Calculated density, effective electron mass and effective hole mass for 12 crystals that contain scandium (PBEsol, the unnamed code).

| crystal | density (g/cm³) | electron mass (mₑ) | hole mass (mₑ) |
|---|---|---|---|
| BaScBO3F2 (P-62c) | 4.549 | 1.91 | 4.1 |
| LaScGa2O6 (I-42m) | 6.392 | 1.62 | 1.0 |
| KScZr2O6 (Amm2) | 4.322 | 1.46 | 1.8 |
| Sc2Pb2Te5 (Cm) | 6.686 | 0.69 | 0.3 |
| LiScO2 (P4_12_12) | 2.732 | 0.61 | 4.6 |
| Sc2AlInO6 (P-6m2) | 4.680 | 0.55 | 1.3 |
| Y2ScGaN4 (Pm) | 4.840 | 0.40 | 1.0 |
| YSc4BN6 (P3m1) | 3.726 | 0.39 | 2.8 |
| ScInGe2O7 (C2) | 4.952 | 0.37 | 1.5 |
| Sc4Al3N7 (C2/m) | 4.254 | 0.33 | 0.4 |
| ScNbPb2O6 (Fm-3m) | 8.114 | 0.27 | 0.4 |
| ScAlIn4As6 (P3m1) | 4.990 | 0.05 | 0.1 |

- The highest density in the table is that of ScNbPb2O6 (8.114 g/cm³), the lowest that of LiScO2 (2.732 g/cm³).
- Where the effective hole mass is larger, the density tends to be lower.
- Compare ScInGe2O7 with Sc4Al3N7: ScInGe2O7 has the larger effective hole mass (1.5 mₑ against 0.4 mₑ) but the higher density (4.952 g/cm³ against 4.254 g/cm³).